Computed surface energy, mean nearest-neighbour distance, minimum direct gap and electron affinity of films with (110) faces

The table lists the surface energy, mean nearest-neighbour distance, minimum direct gap and electron affinity of 8 films with (110) faces. All values were calculated with RPBE in SIESTA.

```
crystal        crystal structure    film  surface energy (J/m²)  mean nearest-neighbour distance (Å)  minimum direct gap (eV)  electron affinity (eV)
ZrSiO4(110)             I4_1/amd   4.7 Å                    1.0                                1.755                      3.9                   3.760
SiGeO4(110)               I4_1md   8.6 Å                    0.6                                1.795                      2.4                   5.783
AlN(110)             zinc blende  10.9 Å                    2.3                                1.874                      2.6                   2.933
TiO2(110)                 rutile  13.1 Å                    0.2                                1.882                      2.1                   4.985
LuN(110)               rock salt  10.1 Å                    2.4                                2.257                      0.8                   2.022
BSb(110)             zinc blende   7.4 Å                    1.1                                2.272                      1.1                   4.256
Sn4PbTe5(110)             I4/mmm  12.9 Å                    0.1                                3.065                      0.8                   3.410
KNaAu2(110)               P4/mmm   5.3 Å                    0.3                                3.146                      0.4                   2.564
```

ZrSiO4(110) has the largest minimum direct gap in the table, 3.9 eV. KNaAu2(110) has the smallest minimum direct gap, 0.4 eV. Sorting by minimum direct gap roughly reverses the order by mean nearest-neighbour distance. Crystals with a larger minimum direct gap mostly have a smaller mean nearest-neighbour distance. One exception is AlN(110). It has a larger minimum direct gap than SiGeO4(110) (2.6 eV against 2.4 eV), but its mean nearest-neighbour distance is larger (1.874 Å against 1.795 Å). 3 crystals in the table contain oxygen. Their mean minimum direct gap is 2.8 eV, against 1.1 eV for the rest.